Crystals of space group C2/m and their calculated density and volume per atom

We computed the density and volume per atom of 8 crystals of space group C2/m with PBE in CP2K. The values are listed below. The column with the mean atomic mass contains no calculated values. These follow from the formula of each crystal.

<table>
<tr><th>crystal</th><th>mean atomic mass (u)</th><th>density (g/cm³)</th><th>volume per atom (Å³)</th></tr>
<tr><td>K2LaLuTe4</td><td>112.81</td><td>5.0</td><td>37.653</td></tr>
<tr><td>Rb4PdPtC4</td><td>69.14</td><td>4.2</td><td>27.468</td></tr>
<tr><td>Sc5Al2Sb7</td><td>80.79</td><td>5.3</td><td>25.521</td></tr>
<tr><td>Cu2Pd5</td><td>94.17</td><td>10.7</td><td>14.590</td></tr>
<tr><td>Sr2ZrCN4</td><td>41.81</td><td>5.0</td><td>14.027</td></tr>
<tr><td>Ni3RuSi8</td><td>41.82</td><td>5.0</td><td>13.818</td></tr>
<tr><td>CoGe</td><td>65.78</td><td>8.1</td><td>13.568</td></tr>
<tr><td>Nb6C5</td><td>56.14</td><td>7.5</td><td>12.376</td></tr>
</table>

Looking down the table, one sees that the mean atomic mass mostly follows the volume per atom: crystals with a larger volume per atom usually have a higher mean atomic mass. Rb4PdPtC4 is an exception to this trend: its volume per atom is larger than that of Cu2Pd5 (27.468 Å³ against 14.590 Å³), yet its mean atomic mass is lower (69.14 u against 94.17 u). The tendency is broken again by Sr2ZrCN4 and CoGe. For Sr2ZrCN4 we find a larger volume per atom than for CoGe, namely 14.027 Å³ against 13.568 Å³, and yet a mean atomic mass of 41.81 u, which is lower than the 65.78 u found for CoGe. The volume per atom ranges from 12.376 Å³ for Nb6C5 to 37.653 Å³ for K2LaLuTe4. It is common for PBE to overestimate volumes slightly, so that densities come out slightly low.